## The distance to the site's neighbours and change in volume per atom of point defects in crystals that contain silver

For 9 point defects in crystals that contain silver, the distance to the site's neighbours and change in volume per atom come from calculations with PET-OMat-S in UPET. The table collects them.

| crystal | crystal structure | defect | mean distance to neighbours (Å) | change in volume (%) |
|---|---|---|---|---|
| LiTa2AgO6 | R3 | Mo-doped, cell of 40 atoms | 2.00 | -0.26 |
| InAgO2 | R-3m | 14.3% Mg | 2.15 | -2.48 |
| Ag5Pb2O6 | P-31m | 5.56% N | 2.19 | -0.60 |
| NaTa2AgS6 | C2/m | W-doped, cell of 30 atoms | 2.54 | -0.74 |
| AgCl | R-3m | Cd-doped, −3% biaxial strain in the (111) plane, cell of 32 atoms | 2.67 | 1.29 |
| Al5CoAg2 | P-3m1 | Zn-doped, cell of 32 atoms | 2.85 | -0.30 |
| Cu5AgSn2 | Amm2 | 20% Au | 2.87 | 6.43 |
| AlAg | Pm | 6.25% Zn, +1.5% biaxial strain in the (001) plane | 2.88 | -0.12 |
| Ag5HgSn2 | Pm | 5% Pb | 3.23 | 2.97 |

Crystals with a larger distance to the site's neighbours mostly have a larger change in volume per atom as well. Compare W-doped NaTa2AgS6 with Mo-doped LiTa2AgO6. The distance to the site's neighbours is 2.54 Å for W-doped NaTa2AgS6 and 2.00 Å for Mo-doped LiTa2AgO6. The change in volume per atom is -0.74 % for W-doped NaTa2AgS6 and -0.26 % for Mo-doped LiTa2AgO6, so it is smaller for the crystal with the larger distance to the site's neighbours.